# Crystals that contain yttrium: calculated maximum zone-centre phonon frequency without LO shift and density

Listed below are 6 crystals that contain yttrium with their maximum zone-centre phonon frequency without LO shift and density, all calculated with vdW-DF-cx using SIESTA.

| crystal | max. phonon at Γ, no LO shift (cm⁻¹) | density (g/cm³) |
|---|---|---|
| LaYO3 (P3m1) | 495.63 | 6.18 |
| LiYAgP2 (Pmmm) | 457.31 | 5.12 |
| YPb3 (Cu3Au type) | 125.11 | 10.42 |
| YAlO3 (P3m1) | 698.18 | 4.64 |
| Y2ScAlN4 (Cmmm) | 664.54 | 5.06 |
| YHg (CsCl type) | 119.73 | 9.93 |

The highest maximum zone-centre phonon frequency without LO shift in the table belongs to YAlO3, at 698.18 cm⁻¹, and the lowest to YHg, at 119.73 cm⁻¹. In general, the density is lower where the maximum zone-centre phonon frequency without LO shift is higher. Compared with LiYAgP2, LaYO3 goes against the tendency. Its maximum zone-centre phonon frequency without LO shift is higher (495.63 cm⁻¹ against 457.31 cm⁻¹), but its density is higher (6.18 g/cm³ against 5.12 g/cm³).